The density of states near the Fermi level, defect formation energy, outward shift of the neighbours and maximum shift of a host atom of 10 nitrogen vacancies were calculated with r2SCAN in the unnamed code and are listed below.

| crystal | crystal structure | defect | DOS within 0.4 eV of the Fermi level (states/eV per atom) | defect formation energy (eV) | mean outward shift of neighbours (Å) | max. shift of a host atom (Å) |
|---|---|---|---|---|---|---|
| Ti5Ge3N | P6_3/mcm | N vacancy, cell of 35 atoms | 0.586 | 2.85 | 0.1 | 0.097 |
| Sc4InN3 | P6_3/mmc | N vacancy (site 2 of 2), cell of 47 atoms | 0.295 | 4.90 | 0.1 | 0.101 |
| In8As5N3 | I-4m2 | N vacancy (site 1 of 2), cell of 31 atoms | 0.234 | 0.49 | 0.1 | 0.167 |
| Sc3TiN4 | Pm-3m | N vacancy (next to 6 Sc), cell of 31 atoms | 0.205 | 4.41 | 0.1 | 0.064 |
| ZrHfTi4N6 | C2/m | N vacancy (next to 1 Hf, 3 Ti and 2 Zr), cell of 23 atoms | 0.387 | 3.20 | 0.0 | 0.083 |
| Zr2HfN3 | Cm | N vacancy (site 1 of 6), cell of 35 atoms | 0.275 | 3.69 | 0.0 | 0.086 |
| Ti2N | I4_1/amd | N vacancy, cell of 29 atoms | 0.557 | 4.83 | 0.0 | 0.079 |
| TaN | WC type | N vacancy, −2.4% biaxial strain in the (0001) plane, cell of 35 atoms | 0.143 | 5.09 | 0.0 | 0.036 |
| Ta2NbN3 | P3 | N vacancy (next to 2 Nb and 3 Ta), cell of 35 atoms | 0.183 | 3.60 | 0.0 | 0.072 |
| Ti5SnN6 | C2/m | N vacancy (next to 2 Sn and 4 Ti), cell of 23 atoms | 0.437 | 1.69 | -0.1 | 0.145 |

The defect formation energy tends to be lower where the maximum shift of a host atom is larger. An exception: the maximum shift of a host atom of the N vacancy in Sc4InN3 is larger than that of the N vacancy in Ta2NbN3 (0.101 Å against 0.072 Å), but its defect formation energy is higher (4.90 eV against 3.60 eV). The defects are neutral, and their energies are for atoms exchanged with the pure elements.